The table below lists surface energy and mean nearest-neighbour distance for 12 films with (11-20) faces. All values were calculated with PET-OMat-S in UPET.

| crystal | crystal structure | film | surface energy (J/m²) | mean nearest-neighbour distance (Å) |
|---|---|---|---|---|
| NbS(11-20) | WC type | 4.9 Å | 0.993 | 2.49 |
| Li3GaIn(11-20) | R3m | 6.9 Å | 0.637 | 2.73 |
| In2AsP(11-20) | R3m | 10.7 Å | 0.495 | 2.59 |
| Si3PbC4(11-20) | P3m1 | 8.1 Å | 0.967 | 1.85 |
| FeCo(11-20) | R-3m | 6.2 Å | 2.451 | 2.41 |
| AlGa2P3(11-20) | P3m1 | 7.7 Å | 0.792 | 2.35 |
| La2ScFeO6(11-20) | P-6m2 | 3.8 Å | 0.697 | 2.03 |
| AlGa3As2P2(11-20) | R3m | 5.9 Å | 0.707 | 2.40 |
| HfN(11-20) | wurtzite | 8.6 Å | 1.276 | 2.07 |
| Be2GaCo4Ge(11-20) | R-3m | 7.7 Å | 1.969 | 2.33 |
| Ti(11-20) | P6/mmm | 6.8 Å | 1.870 | 2.66 |
| CrWMo2N4(11-20) | P-3m1 | 5.6 Å | 1.912 | 2.02 |

The surface energy ranges from 0.495 J/m² for In2AsP(11-20) to 2.451 J/m² for FeCo(11-20). Mean nearest-neighbour distance and surface energy don't seem to be related here in any clear way. La2ScFeO6(11-20) and CrWMo2N4(11-20) have nearly the same mean nearest-neighbour distance, 2.03 Å and 2.02 Å. Their surface energy differs clearly, 0.697 J/m² against 1.912 J/m². The mean surface energy is 0.665 J/m² for the 3 crystals that contain phosphorus. It is 1.419 J/m² for all others.